# Band gaps of crystals of space group Pm that contain phosphorus

I ran 9 crystals of space group Pm that contain phosphorus through SIESTA at the RPBE level. The table gives their band gaps. Before these runs, the structures were relaxed with a different method, PBEsol. The mean atomic mass column comes straight from the formula, not from the calculations.

```
crystal	band gap (eV)	mean atomic mass (u)
AlGa2BP4	0.8	38
Al2AsP	1.4	40
AlGa5P6	1.7	47
Al4Ga4As5P3	1.3	53
Al6Sb3As2P	0.7	59
AlInAsP	1.4	62
Ga6Sb3As2P	0.0	80
In2AsP	0.4	84
In6Sb3As2P	0.0	103
```

The mean band gap is 1.2 eV for the 6 crystals that contain aluminium. For all others it is 0.1 eV. Band gap and mean atomic mass tend to go opposite ways. Where the band gap is larger, the mean atomic mass is usually lower. The trend breaks for AlInAsP and AlGa2BP4. Their band gaps are 1.4 eV and 0.8 eV, their mean atomic masses 62 u and 38 u. So AlInAsP has the larger band gap but a higher mean atomic mass.